The table below gives the electron affinity, band gap and mean nearest-neighbour distance of 14 films with (11-20) faces, as calculated with PW91 in SIESTA 5.4.2.

| crystal | crystal structure | film | electron affinity (eV) | band gap (eV) | mean nearest-neighbour distance (Å) |
|---|---|---|---|---|---|
| Cd2SeS(11-20) | R-3m | 8.0 Å | 4.811 | 0.285 | 2.6028 |
| In2PN(11-20) | P3m1 | 7.8 Å | 4.552 | 0.709 | 2.2519 |
| SiPbC2(11-20) | P3m1 | 3.4 Å | 4.272 | 0.543 | 1.8938 |
| SiGe2Pb3(11-20) | P3m1 | 4.5 Å | 3.948 | 0.383 | 2.7564 |
| CdHgTeSe(11-20) | R3m | 6.8 Å | 3.916 | 1.266 | 2.7089 |
| MgZnO2(11-20) | R-3m | 4.5 Å | 3.781 | 0.199 | 2.0429 |
| Rb2SnF6(11-20) | P-3m1 | 9.3 Å | 3.614 | 4.356 | 2.2063 |
| Mg2Zn2TeSe3(11-20) | – | 8 Å, Te at the surface | 3.533 | 2.200 | 2.5032 |
| MgSe(11-20) | wurtzite | 8.4 Å | 3.476 | 2.908 | 2.5595 |
| CuCl(11-20) | wurtzite | 5.7 Å | 3.377 | 2.185 | 2.2858 |
| Mg2TeSe(11-20) | – | 9 Å, Se at the surface | 3.320 | 2.711 | 2.6220 |
| MgTe(11-20) | wurtzite | 16.0 Å | 3.259 | 2.601 | 2.8022 |
| ZnCdTe2(11-20) | R3m | 4.5 Å | 3.223 | 2.276 | 2.6865 |
| Al2PN(11-20) | R3m | 3.4 Å | 3.035 | 2.739 | 1.9502 |

Of all crystals listed, Cd2SeS(11-20) has the largest electron affinity, at 4.811 eV, and Al2PN(11-20) the smallest, at 3.035 eV. Where the band gap is larger, the electron affinity is mostly smaller. An exception is seen with Rb2SnF6(11-20) and ZnCdTe2(11-20): Rb2SnF6(11-20) has the larger band gap (4.356 eV against 2.276 eV), yet its electron affinity (3.614 eV) is larger than that of ZnCdTe2(11-20) (3.223 eV). Another case of this kind is given by In2PN(11-20) and MgZnO2(11-20). The band gap of In2PN(11-20) is larger, at 0.709 eV against 0.199 eV, but the electron affinity of In2PN(11-20) is larger, with 4.552 eV compared with 3.781 eV for MgZnO2(11-20).